The volume per atom, net spin moment per atom and formation energy of 10 crystals that contain nickel were computed with VASP 6.6.1, using PBE+U, and are shown in the following table.

| crystal | volume per atom (Å³) | net moment per atom (μB) | formation energy (eV/atom) |
|---|---|---|---|
| Y2NiO4 (Cmce) | 12.42 | 0.0 | -3.08 |
| K2VNiF8 (P2/c) | 15.10 | 0.2 | -2.90 |
| Ba3NiO4F (I4/mcm) | 17.23 | 0.0 | -2.65 |
| Sr2NiMoO6 (I4/m) | 12.56 | 0.0 | -2.52 |
| CaNiBO4 (Ccc2) | 13.68 | 0.0 | -2.35 |
| RbNiBO3 (P2_12_12_1) | 14.28 | 0.0 | -2.11 |
| Na3NiPdO4 (Cmcm) | 13.98 | 0.1 | -1.33 |
| Gd4Ni2Sn5 (C2/m) | 24.13 | 2.6 | -0.65 |
| TlNiCuO2 (Pnma) | 16.08 | 0.4 | -0.59 |
| Gd3Ni2CuPb12 (P-62m) | 27.29 | 0.4 | -0.04 |

The largest volume per atom in the table belongs to Gd3Ni2CuPb12, at 27.29 Å³. The smallest belongs to Y2NiO4, at 12.42 Å³. There is a tendency for the volume per atom to be larger when the net spin moment per atom is larger.

The tendency does not hold for Na3NiPdO4 and Ba3NiO4F. With 0.1 μB against 0.0 μB, Na3NiPdO4 has the larger net spin moment per atom, but with 13.98 Å³ against 17.23 Å³, its volume per atom is smaller. The mean volume per atom is 14.32 Å³ for the 7 crystals that contain oxygen and 22.17 Å³ for all others.